Calculated minimum direct gap, ionisation energy and electron affinity for films that contain magnesium

The table lists minimum direct gap, ionisation energy and electron affinity for 6 films that contain magnesium. All values were calculated with PBE+D3(BJ) in SIESTA.

| crystal | crystal structure | film | minimum direct gap (eV) | ionisation energy (eV) | electron affinity (eV) |
|---|---|---|---|---|---|
| MgSnN2(11-20) | R3m | 6.8 Å | 0.419 | 5.052 | 4.64 |
| MgSiSb2(010) | Pna2_1 | 4.5 Å | 0.846 | 4.883 | 4.04 |
| MgZnO2(10-10) | R-3m | 4.3 Å | 0.866 | 3.607 | 2.74 |
| MgTe(10-10) | wurtzite | 15.8 Å | 2.551 | 5.768 | 3.22 |
| MgCdSeS(11-20) | P3m1 | 4.2 Å | 2.941 | 6.256 | 3.35 |
| MgSiO3(0001) | R-3 | 9.2 Å | 5.035 | 5.300 | 0.44 |

The trend is negative. A larger minimum direct gap usually comes with a smaller electron affinity. MgCdSeS(11-20) goes against this trend. Its minimum direct gap is larger than that of MgZnO2(10-10), 2.941 eV against 0.866 eV. Yet its electron affinity is larger, 3.35 eV against 2.74 eV. MgSiO3(0001) has the largest minimum direct gap in the table: 5.035 eV. MgSnN2(11-20) has the smallest: 0.419 eV.